### On the Poisson's ratio and shear modulus of crystals of space group Cm that contain selenium

The table lists Poisson's ratio and shear modulus for 10 crystals of space group Cm that contain selenium, calculated with SevenNet-l3i5 in SevenNet 0.13.0.

```
crystal	Poisson's ratio	shear modulus (GPa)
Ta2Nb4Se15	0.31	17
Hg4TeSeS2	0.39	10
Zn4TeSeS2	0.34	20
La4Se3SO4	0.32	32
AlGa2InSe6	0.27	11
Ge5Te3SeS	0.30	12
Cu2HgSiTeSeS2	0.35	18
Cd2Cu2SeS3	0.40	12
Cd4TeSeS2	0.37	14
Mg2Sn2SeS3	0.26	19
```

In this set, the shear modulus does not follow the Poisson's ratio in any clear way. The series Zn4TeSeS2 0.34, Cd4TeSeS2 0.37, Hg4TeSeS2 0.39 shows a Poisson's ratio that rises at every step down the group. Cd2Cu2SeS3 shows the highest Poisson's ratio here (0.40), while Mg2Sn2SeS3 shows the lowest (0.26).